Crystals of space group R3m, with calculated elastic constant C11, density and elastic constant C12

Listed below are 10 crystals of space group R3m with their elastic constant C11, density and elastic constant C12, as calculated with MACE-MPA-0 in MACE 0.3.16.

| crystal | C11 (GPa) | density (g/cm³) | C12 (GPa) |
|---|---|---|---|
| AlBiSbAs | 25.96 | 6.938 | 42 |
| DyTlTeSe | 60.75 | 7.316 | 15 |
| Mg2TeS | 71.86 | 3.012 | 35 |
| MgSiSeC | 72.29 | 3.163 | 36 |
| YInS2 | 73.03 | 4.236 | 21 |
| InBP2 | 84.29 | 4.262 | 42 |
| InAgSO | 135.74 | 6.655 | 86 |
| ScTaPd2Sn2 | 179.72 | 8.999 | 94 |
| RuBiO3 | 179.85 | 8.828 | 98 |
| Zr2Fe2AsI | 218.69 | 7.971 | 108 |

Crystals with a higher elastic constant C11 tended to have a higher elastic constant C12 as well. The tendency did not hold for YInS2 and AlBiSbAs. With a higher elastic constant C11 (73.03 GPa against 25.96 GPa), YInS2 nevertheless had the lower elastic constant C12 of the two (21 GPa against 42 GPa). The elastic constant C11 ranged from 25.96 GPa for AlBiSbAs to 218.69 GPa for Zr2Fe2AsI.